Computed values for films with (10-10) faces: density of states near the Fermi level, work function and net spin moment per atom

The table below covers 6 films with (10-10) faces. For each one it gives the density of states near the Fermi level, work function and net spin moment per atom as I computed them with r2SCAN+rVV10 in VASP. For the structures I used PBEsol relaxations done in advance, with a different method from the one used here.

```
crystal	crystal structure	film	DOS within 0.2 eV of the Fermi level (states/eV per atom)	work function (eV)	net moment per atom (μB)
Cr3Te2S(10-10)	–	10 Å, S at the surface	0.3	4.7	1.998
CrSb(10-10)	NiAs type	10.3 Å	0.3	5.1	1.518
FePd(10-10)	NiAs type	9.3 Å	0.7	4.8	1.688
Cr3Te2Se(10-10)	–	10 Å, Se at the surface	0.3	4.7	1.996
Ni(10-10)	hcp	10.6 Å	1.5	4.9	0.733
CrTe(10-10)	–	10 Å, Te at the surface	0.3	4.6	1.994
```

As a rough trend, the entries with a larger net spin moment per atom have a smaller work function. One case that doesn't fit is Cr3Te2S(10-10) compared with CrTe(10-10). The net spin moment per atom of Cr3Te2S(10-10) is 1.998 μB and that of CrTe(10-10) is 1.994 μB, but the work function of Cr3Te2S(10-10) (4.7 eV) is larger than the 4.6 eV of CrTe(10-10).